We calculated minimum direct gaps for 7 crystals of space group R-3m with LDA in GPAW, and the results are collected in the table below. Before these calculations, the structures were relaxed with a different method, rev-vdW-DF2. Keep in mind that the mean atomic mass is taken from the formula rather than calculated.

\begin{tabular}{lrr}
\hline
crystal & minimum direct gap (eV) & mean atomic mass (u) \\
\hline
Li2Mg3F8 & 6.87 & 18.37 \\
MgCl2 & 5.12 & 31.74 \\
ZnCl2 & 3.96 & 45.43 \\
BaPb2C2O6F2 & 4.00 & 54.60 \\
CdCl2 & 3.28 & 61.10 \\
HgCl2 & 1.98 & 90.50 \\
Bi2TeSe2 & 0.43 & 140.70 \\
\hline
\end{tabular}

- The minimum direct gap is largest for Li2Mg3F8, at 6.87 eV, and smallest for Bi2TeSe2, at 0.43 eV.
- Sorting by mean atomic mass mostly sorts by minimum direct gap in reverse: crystals with a higher mean atomic mass generally show a smaller minimum direct gap.
- Compare BaPb2C2O6F2 with ZnCl2: BaPb2C2O6F2 has the higher mean atomic mass, 54.60 u against 45.43 u, and still its minimum direct gap is larger, 4.00 eV against 3.96 eV.